Calculated band gap and formation energy for crystals that contain lead

The table below gives the band gap and formation energy of 10 crystals that contain lead, calculated with PBE in Quantum ESPRESSO. Band gaps calculated with PBE are usually smaller than measured ones.

| crystal | structure | band gap (eV) | formation energy (eV/atom) |
|---|---|---|---|
| Ge3Sn4Pb3 | Imm2 | 0.000 | 0.16 |
| Li4ZrPbO6 | C2 | 2.404 | -2.08 |
| AuGe2Pb2 | Aea2 | 0.000 | 0.06 |
| Zn2Pb3Se2S3 | R3m | 0.264 | -0.47 |
| HgPtPb4 | I422 | 0.000 | -0.04 |
| Ta3Ge2PbC2 | Cmm2 | 0.000 | 0.48 |
| CaZrHfPbO6 | F-43m | 3.047 | -2.80 |
| Tl2SnPbI6 | P4/m | 1.096 | -0.69 |
| LaNbPb2O6 | Pmm2 | 1.995 | -2.20 |
| CdPtPb | P-42m | 0.000 | -0.20 |

The 3 crystals that contain oxygen have a mean band gap of 2.482 eV. For the others the mean is 0.194 eV. A higher formation energy usually goes with a smaller band gap in this table. This is a tendency, and it has exceptions. Li4ZrPbO6 and LaNbPb2O6 run against this: Li4ZrPbO6 has the higher formation energy (-2.08 eV/atom against -2.20 eV/atom), yet its band gap is larger (2.404 eV against 1.995 eV).